## Computed mean nearest-neighbour distance, ionisation energy and minimum direct gap of films with (100) faces

We calculate the mean nearest-neighbour distance, ionisation energy and minimum direct gap of 9 films with (100) faces with LDA in VASP and collect the values in the table below.

| crystal | crystal structure | film | mean nearest-neighbour distance (Å) | ionisation energy (eV) | minimum direct gap (eV) |
|---|---|---|---|---|---|
| GaInSb2(100) | Pmn2_1 | 8.8 Å | 2.65 | 4.97 | 1.164 |
| NaAlSi(100) | P4/nmm | 4.1 Å | 2.57 | 3.40 | 0.290 |
| ScInN2(100) | C2/m | 20.4 Å | 2.22 | 4.43 | 2.069 |
| Ba2Cu2O3(100) | – | 13 Å, Ba at the surface | 1.96 | 3.66 | 1.870 |
| HfTiO4(100) | P-42_1m | 7.0 Å | 1.89 | 7.85 | 2.700 |
| Ga3InO6(100) | – | 12 Å, In at the surface | 1.86 | 6.98 | 2.242 |
| AlGa3O6(100) | – | 12 Å, Al at the surface | 1.84 | 6.99 | 2.735 |
| B3PN2(100) | Imm2 | 6.9 Å | 1.59 | 6.08 | 1.622 |
| CO2(100) | P4_12_12 | 4.0 Å | 1.24 | 8.11 | 4.488 |

The table shows a tendency for the ionisation energy to increase with the minimum direct gap. ScInN2(100) and B3PN2(100) go against this tendency: ScInN2(100) has the larger minimum direct gap (2.069 eV against 1.622 eV), yet its ionisation energy is lower (4.43 eV against 6.08 eV). The minimum direct gap ranges from 0.290 eV for NaAlSi(100) to 4.488 eV for CO2(100).